**Calculated maximum atomic spin moment and gap between filled and empty levels of point defects in crystals that contain oxygen**

This table gives the maximum atomic spin moment and gap between filled and empty levels of 10 point defects in crystals that contain oxygen. The values come from PBEsol calculations run in SIESTA. These calculations start from structures relaxed with r2SCAN.

```
crystal,crystal structure,defect,max. spin moment of an atom (μB),gap between filled and empty levels (eV)
In2Si2O7,Fd-3m,"Zn-doped, cell of 44 atoms",0.09,0.0
Ta2O5,Cmmm,12.5% Pd,0.25,0.0
ZnWO4,P2/c,6.25% N,0.67,0.7
LaScSi2O7,C2,4.76% N,0.69,0.9
BSbO4,I4_1/amd,12.5% Mo,0.71,0.0
TiGeO4,Cmmm,12.5% N,0.74,0.5
Al2Ga2SiO8,Cm,6.25% N,0.79,1.2
LiNbO3,R3c,"Rh-doped, cell of 40 atoms",0.92,0.0
Ba2LaRuO6,P-1,"Cl-doped, cell of 40 atoms",1.77,0.0
Zn2CdO3,Cm,12.5% Mn,4.37,0.0
```

Zn2CdO3 with 12.5% Mn has the largest maximum atomic spin moment, with 4.37 μB. Zn-doped In2Si2O7 has the smallest, with 0.09 μB. Knowing the gap between filled and empty levels of a crystal here gives no clear hint about its maximum atomic spin moment.